Density and Fermi velocity of crystals of two elements

The table below lists the density and Fermi velocity of 10 crystals of two elements, all calculated with HSE12s in the unnamed code.

```
crystal     structure  density (g/cm³)  mean Fermi velocity (×10⁵ m/s)
Zn2Si    antifluorite            5.066                           10.20
Ta3In          P4/mmm           14.606                            4.61
Ti3In          P4/mmm            5.957                            3.79
TiIr3      Cu3Au type           18.525                            5.68
TiNi3      Cu3Au type            8.287                            2.68
NbS         NiAs type            6.827                            6.77
TiAl3      Cu3Au type            3.462                            5.86
BaGa2          P6/mmm            5.211                            3.67
HgS         rock salt            9.258                            4.71
HgSe        rock salt            9.881                            5.95
```

At the top end of the Fermi velocity range sits Zn2Si with 10.20 ×10⁵ m/s, and at the bottom end sits TiNi3 with 2.68 ×10⁵ m/s. Knowing the Fermi velocity of a crystal in this set tells you little about its density. TiAl3 and HgSe have nearly the same Fermi velocity (5.86 ×10⁵ m/s and 5.95 ×10⁵ m/s), but their density differs clearly: 3.462 g/cm³ against 9.881 g/cm³.